# Change in volume per atom and distance to the site's neighbours for point defects in crystals that contain arsenic

The data set covers 20 point defects in crystals that contain arsenic. For each crystal it gives change in volume per atom and distance to the site's neighbours, calculated with PBEsol using GPAW 26.7.0.

```
crystal      crystal structure                      defect  change in volume (%)  mean distance to neighbours (Å)
SrCu2As2                 P-3m1                     16.7% S                −1.632                             2.40
In3As2P                   Imm2                    16.7% Ge                −1.434                             2.48
In3SbAs2                    Cm  Si-doped, cell of 24 atoms                −1.355                             2.49
CdSnAs2                  I-42d                      25% Al                −0.730                             2.49
Ga2In2SbAs3                R3m  Mg-doped, cell of 32 atoms                −0.485                             2.56
AlGaInAs3                 P3m1                      25% Zn                −0.449                             2.47
Ga2SbAs                  P-4m2                    12.5% Sn                −0.043                             2.58
Ga2InAs3                  Imm2  Ge-doped, cell of 30 atoms                 0.037                             2.48
Rb2Zn3GeAs4               C222                     12.5% S                 0.383                             2.51
Ga4InAs5                   R3m  Mg-doped, cell of 40 atoms                 0.394                             2.55
Ga3SbAs2                  Imm2                       10% S                 0.469                             2.49
In3SbAsP                  Imm2  Te-doped, cell of 30 atoms                 0.877                             2.87
Ga5Sb3As2                  R3m  Te-doped, cell of 30 atoms                 0.996                             2.72
GaAs               zinc blende                    6.25% Ge                 1.068                             2.50
Ga3Sb2As                 I-4m2                      20% Se                 1.170                             2.62
BaZnAsF                 P4/nmm                      25% Al                 1.238                             2.54
CdAs2                   I4_122  Bi-doped, cell of 24 atoms                 1.851                             2.82
Ga3In2As5                I-4m2  Sn-doped, cell of 30 atoms                 2.357                             2.66
GaIn2Sb2As                P3m1                      25% Pb                 3.188                             2.94
Li2AlAuAs2                 R3m                    12.5% Cd                 3.229                             2.99
```

The distances to the site's neighbours mostly follow the changes in volume per atom. A crystal with a larger change in volume per atom usually has a larger distance to the site's neighbours. Compare Ga3SbAs2 with 10% S with Mg-doped Ga2In2SbAs3. The change in volume per atom of Ga3SbAs2 with 10% S, 0.469 %, is larger than the −0.485 % of Mg-doped Ga2In2SbAs3. The distance to the site's neighbours of Ga3SbAs2 with 10% S, 2.49 Å, is smaller than the 2.56 Å of Mg-doped Ga2In2SbAs3. This goes against the tendency. The tendency also fails for GaAs with 6.25% Ge and Ga2SbAs with 12.5% Sn. GaAs with 6.25% Ge has the larger change in volume per atom of the two, with 1.068 % compared to −0.043 %. Its distance to the site's neighbours of 2.50 Å is nevertheless smaller than the 2.58 Å of Ga2SbAs with 12.5% Sn. The distance to the site's neighbours ranges from 2.40 Å for SrCu2As2 with 16.7% S to 2.99 Å for Li2AlAuAs2 with 12.5% Cd.